The table below contains 11 crystals of space group R-3m, together with their density of states near the Fermi level and Fermi velocity as calculated in GPAW with WC. The crystal structures had been relaxed with PBEsol before these calculations. Unlike the other columns, the mean atomic mass is not calculated but taken from the formula.

| crystal | mean atomic mass (u) | DOS within 0.2 eV of the Fermi level (states/eV per atom) | mean Fermi velocity (×10⁵ m/s) |
|---|---|---|---|
| Zn2AsI | 83.15 | 0.25 | 6.691 |
| HfTaC2 | 95.87 | 0.28 | 7.407 |
| ZrTaC2 | 74.05 | 0.29 | 7.174 |
| TiTaC2 | 63.21 | 0.29 | 6.733 |
| TaWC2 | 97.20 | 0.37 | 7.493 |
| InHgO2 | 86.85 | 0.39 | 3.478 |
| NbWC2 | 75.19 | 0.41 | 7.032 |
| ZrMoN2 | 53.80 | 0.54 | 4.755 |
| NbMoN2 | 54.22 | 0.65 | 5.438 |
| RuMoN2 | 56.26 | 0.69 | 4.637 |
| VMoN2 | 43.73 | 0.82 | 3.943 |

- The table shows a tendency for the mean atomic mass to be lower in crystals whose density of states near the Fermi level is higher.
- One exception concerns TaWC2 and Zn2AsI. The density of states near the Fermi level is higher for TaWC2 (0.37 states/eV per atom) than for Zn2AsI (0.25 states/eV per atom), while the mean atomic mass of TaWC2, at 97.20 u, is higher than that of Zn2AsI, at 83.15 u.
- The mean density of states near the Fermi level is 0.68 states/eV per atom for the 4 crystals that contain molybdenum and 0.33 states/eV per atom for the others.
- Of all crystals listed, VMoN2 has the highest density of states near the Fermi level (0.82 states/eV per atom), while Zn2AsI has the lowest (0.25 states/eV per atom).